# Mean nearest-neighbour distance and surface energy across films with (11-20) faces that contain phosphorus

Let me start with what is in the table: 14 films with (11-20) faces that contain phosphorus and their mean nearest-neighbour distance and surface energy, each value from a SevenNet calculation with SevenNet-l3i5.

| crystal | crystal structure | film | mean nearest-neighbour distance (Å) | surface energy (J/m²) |
|---|---|---|---|---|
| BaAgP(11-20) | P6_3/mmc | 4.4 Å | 2.706 | 0.590 |
| In5As4P(11-20) | R3m | 4.3 Å | 2.623 | 0.386 |
| In3As2P(11-20) | P3m1 | 8.5 Å | 2.621 | 0.462 |
| CaCuP(11-20) | P6_3/mmc | 6.0 Å | 2.479 | 1.043 |
| Ga2In3AsP4(11-20) | R3m | 6.2 Å | 2.453 | 0.588 |
| MoP(11-20) | WC type | 11.3 Å | 2.423 | 1.695 |
| Al3As2P(11-20) | P3m1 | 8.0 Å | 2.402 | 0.734 |
| Al5As3P2(11-20) | R3m | 6.0 Å | 2.401 | 0.783 |
| Ga2AsP(11-20) | P3m1 | 5.9 Å | 2.373 | 0.599 |
| Al2AsP(11-20) | P3m1 | 7.8 Å | 2.373 | 0.730 |
| Al5AsP4(11-20) | R3m | 7.9 Å | 2.362 | 0.838 |
| AlP(11-20) | wurtzite | 15.5 Å | 2.360 | 0.823 |
| Al2Ga3P5(11-20) | R3m | 3.9 Å | 2.316 | 0.650 |
| ZnPbPN(11-20) | P3m1 | 7.5 Å | 2.135 | 0.385 |

If we look down the mean nearest-neighbour distance column, BaAgP(11-20) has the largest mean nearest-neighbour distance, 2.706 Å, while ZnPbPN(11-20) has the smallest mean nearest-neighbour distance, 2.135 Å. There is no obvious connection in this table between the surface energy of a crystal and its mean nearest-neighbour distance.